Calculated mean nearest-neighbour distance, maximum zone-centre phonon frequency without LO shift, density and minimum optical phonon frequency are given here for 19 crystals of space group P-62m. The method is MACE-MPA-0, and the program is MACE.

| crystal | mean nearest-neighbour distance (Å) | max. phonon at Γ, no LO shift (cm⁻¹) | density (g/cm³) | min. optical phonon at Γ (cm⁻¹) |
|---|---|---|---|---|
| Sc6TiTe2 | 2.9208 | 185 | 4.53 | 72.22 |
| Li6PtPb2 | 2.7452 | 325 | 6.41 | 13.67 |
| Hf3Sb2S3 | 2.6259 | 298 | 8.09 | 76.73 |
| Al2Pd | 2.6113 | 359 | 5.76 | 59.86 |
| TaPdSi | 2.4977 | 368 | 11.68 | 85.29 |
| TiNiGe | 2.4720 | 290 | 7.10 | 96.79 |
| AlNi6Sn2 | 2.4586 | 347 | 8.44 | 71.79 |
| Ti3Co3SiGe2 | 2.4461 | 402 | 6.75 | 80.93 |
| CoMoGe | 2.4298 | 265 | 9.50 | 52.80 |
| Ru6Si2Ge | 2.4007 | 417 | 9.75 | 56.34 |
| CoMoSi | 2.3760 | 396 | 8.18 | 107.57 |
| HfMnB | 2.3379 | 525 | 11.24 | 118.44 |
| HfFeB | 2.3232 | 464 | 11.54 | 108.22 |
| Ni6Sn2C | 2.2702 | 424 | 8.93 | −42.56 |
| Fe6Ge2C | 2.2515 | 466 | 8.28 | 66.92 |
| TaW2N3 | 2.1827 | 531 | 16.15 | 115.50 |
| Ge5C | 2.0948 | 739 | 5.40 | 71.81 |
| Y3TiO6 | 2.0595 | 613 | 3.87 | 100.32 |
| Ta2MoN3 | 2.0399 | 437 | 12.58 | 41.51 |

The mean nearest-neighbour distance ranges from 2.0399 Å for Ta2MoN3 to 2.9208 Å for Sc6TiTe2. The table shows a tendency. As the maximum zone-centre phonon frequency without LO shift grows, the mean nearest-neighbour distance mostly falls. The tendency fails for Al2Pd and CoMoGe. The maximum zone-centre phonon frequency without LO shift is 359 cm⁻¹ for Al2Pd and 265 cm⁻¹ for CoMoGe. The mean nearest-neighbour distance is 2.6113 Å for Al2Pd and 2.4298 Å for CoMoGe, so that of Al2Pd is larger. Imaginary phonon frequencies are listed here as negative numbers. Where one appears, the structure is not stable in this form.